For 8 point defects in crystals that contain iridium, the table lists distance to the site's neighbours, change in volume per atom and maximum atomic spin moment. These are calculated values, obtained with PBEsol in VASP.

```
crystal	crystal structure	defect	mean distance to neighbours (Å)	change in volume (%)	max. spin moment of an atom (μB)
Al4Co2NiIr	P4/mmm	Fe-doped, cell of 32 atoms	2.634	-0.308	0.6
TiIrO4	P-42_1m	Cr-doped, cell of 24 atoms	1.903	-1.309	2.0
Na2IrO3	C2/m	16.7% Al	1.969	-1.663	0.7
PtIrMo6	Pm-3	Fe-doped, cell of 32 atoms	2.720	-0.577	2.2
SmScIr4	F-43m	25% Fe	2.521	-3.922	5.2
IrRu3	P-3m1	25% Fe	2.618	-1.459	1.7
PtIr7	Cmmm	Co-doped, cell of 32 atoms	2.675	-0.901	1.3
Al3Ir	Cu3Au type	Mn-doped, cell of 32 atoms	2.710	-0.132	2.0
```

Broadly, the larger the distance to the site's neighbours, the larger the change in volume per atom, though the rule is not strict. SmScIr4 with 25% Fe has a larger distance to the site's neighbours than Cr-doped TiIrO4 (2.521 Å against 1.903 Å), but its change in volume per atom, -3.922 %, is smaller than that of Cr-doped TiIrO4, -1.309 %. Of all the crystals here, Fe-doped PtIrMo6 has the largest distance to the site's neighbours (2.720 Å) and Cr-doped TiIrO4 the smallest (1.903 Å).